Calculations with r2SCAN in the unnamed plane-wave code have now been completed for 16 crystals that contain aluminium, and the table presents the resulting mean nearest-neighbour distance and effective electron mass.

```
crystal        structure  mean nearest-neighbour distance (Å)  electron mass (mₑ)
AlGaInAs3           Imm2                               2.4932               0.069
AlGa2In3As3P3       P31c                               2.4784               0.099
Al3GaSbAs2P           Pm                               2.4429               0.138
ZnAlSbTe             R3m                               2.6392               0.144
Al3GaIn2N6          P31m                               1.9363               0.203
Al2CuAsTe2         I-4m2                               2.5231               0.247
Al7As5P2             R3m                               2.4191               0.320
Al4CdAs4S            R3m                               2.4331               0.343
YScAl2N4          P4/mmm                               2.1358               0.355
Al3B2AsP4            R3m                               2.1686               0.379
YAlInN3             P3m1                               2.2407               0.469
La2YAlO6          P4/mmm                               2.1122               0.707
YAlO3               Imma                               1.9565               0.779
ScAlO3            P4/mbm                               1.9129               0.810
AlGaI6O18             P3                               1.8242               0.828
ScAlCuAgS4           I-4                               2.3291               1.622
```

The largest effective electron mass in the table belongs to ScAlCuAgS4 (1.622 mₑ), the smallest to AlGaInAs3 (0.069 mₑ). Crystals with a larger effective electron mass tend to have a smaller mean nearest-neighbour distance, although the relation is not strict.

ScAlCuAgS4 and Al3GaIn2N6 form an exception: the larger effective electron mass belongs to ScAlCuAgS4 (1.622 mₑ, compared with 0.203 mₑ), whereas its mean nearest-neighbour distance (2.3291 Å) is larger than that of Al3GaIn2N6 (1.9363 Å). Taking separately the 3 crystals that contain scandium, one obtains a mean effective electron mass of 0.929 mₑ. The other crystals give a mean of 0.363 mₑ.